Table of density, band gap and volume per atom: crystals that contain oxygen

The table gives density, band gap and volume per atom for 10 crystals that contain oxygen, calculated with PBE in GPAW.

| crystal | structure | density (g/cm³) | band gap (eV) | volume per atom (Å³) |
|---|---|---|---|---|
| Ba2CaHf3O9 | Amm2 | 7.5 | 3.7 | 14.69 |
| Hf3TiO8 | Amm2 | 8.9 | 2.7 | 11.07 |
| BaTi2PbO6 | R3m | 6.7 | 2.6 | 13.21 |
| TiGeO4 | P-4m2 | 5.0 | 1.9 | 10.24 |
| TaBrO2 | P4/mmm | 6.0 | 1.3 | 20.11 |
| BaTiAl2O6 | P4/mmm | 5.2 | 0.4 | 10.65 |
| LaVSO2 | P4/mmm | 5.6 | 0.0 | 14.96 |
| HfTi3S4O4 | Cmmm | 4.7 | 0.0 | 15.14 |
| CrMoO6 | P4mm | 3.4 | 0.0 | 14.90 |
| Sr2TiNbO6 | Fm-3m | 5.3 | 0.0 | 12.80 |

For the 3 crystals that contain barium, the band gap averages 2.2 eV. The remaining crystals average 0.8 eV. Crystals with a higher density mostly have a larger band gap as well. The tendency fails for LaVSO2 and TiGeO4: density 5.6 g/cm³ against 5.0 g/cm³, band gap 0.0 eV against 1.9 eV. The crystal with the higher density, LaVSO2, has the smaller band gap.

Calculated band gaps at the PBE level are usually smaller than measurements. Densities from PBE are usually slightly too low, because its volumes are slightly larger than measured.